Calculated density of states near the Fermi level, density and mean nearest-neighbour distance for crystals that contain arsenic

For 12 crystals that contain arsenic, density of states near the Fermi level, density and mean nearest-neighbour distance were calculated with PBEsol using SIESTA. The results are listed below. Unlike the other columns, mean atomic mass follows from the formula alone.

<table>
<tr><th>crystal</th><th>mean atomic mass (u)</th><th>DOS within 0.2 eV of the Fermi level (states/eV per atom)</th><th>density (g/cm³)</th><th>mean nearest-neighbour distance (Å)</th></tr>
<tr><td>Ti4AsC (I-4m2)</td><td>46</td><td>1.0</td><td>4.8</td><td>2.171</td></tr>
<tr><td>Mn2Pb2AsP (P4mm)</td><td>105</td><td>0.7</td><td>8.7</td><td>2.619</td></tr>
<tr><td>ZrAs (rock salt)</td><td>83</td><td>0.5</td><td>6.9</td><td>2.713</td></tr>
<tr><td>Li5MoAs2N (P4/mmm)</td><td>33</td><td>0.4</td><td>4.0</td><td>2.225</td></tr>
<tr><td>MoAs2 (C2/m)</td><td>82</td><td>0.4</td><td>8.0</td><td>2.556</td></tr>
<tr><td>NaSn2As2 (R-3m)</td><td>82</td><td>0.3</td><td>5.3</td><td>2.784</td></tr>
<tr><td>Sr2LaTaAs4 (C2/m)</td><td>99</td><td>0.2</td><td>6.4</td><td>2.806</td></tr>
<tr><td>Ga3AsN2 (P3m1)</td><td>52</td><td>0.1</td><td>5.8</td><td>2.040</td></tr>
<tr><td>Ga3SbAsPN2 (Cm)</td><td>58</td><td>0.1</td><td>5.4</td><td>2.124</td></tr>
<tr><td>B4SbAs5 (R3m)</td><td>54</td><td>0.1</td><td>5.5</td><td>2.129</td></tr>
<tr><td>Mg2Cu2AsP (P-6m2)</td><td>47</td><td>0.1</td><td>4.8</td><td>2.503</td></tr>
<tr><td>InB2As2P (P3m1)</td><td>53</td><td>0.1</td><td>5.1</td><td>2.114</td></tr>
</table>

At the top of the density range is Mn2Pb2AsP with 8.7 g/cm³. At the bottom is Li5MoAs2N with 4.0 g/cm³. In most pairs of crystals, the one with the higher density also has the higher mean atomic mass. Ga3AsN2 and NaSn2As2 do not fit this pattern. Density is higher for Ga3AsN2 (5.8 g/cm³ against 5.3 g/cm³), while its mean atomic mass is lower (52 u against 82 u). NaSn2As2 is less dense than Ga3AsN2 despite its heavier atoms. Each atom of NaSn2As2 occupies 25.9 Å³, compared with 14.9 Å³ for Ga3AsN2, and that accounts for the difference.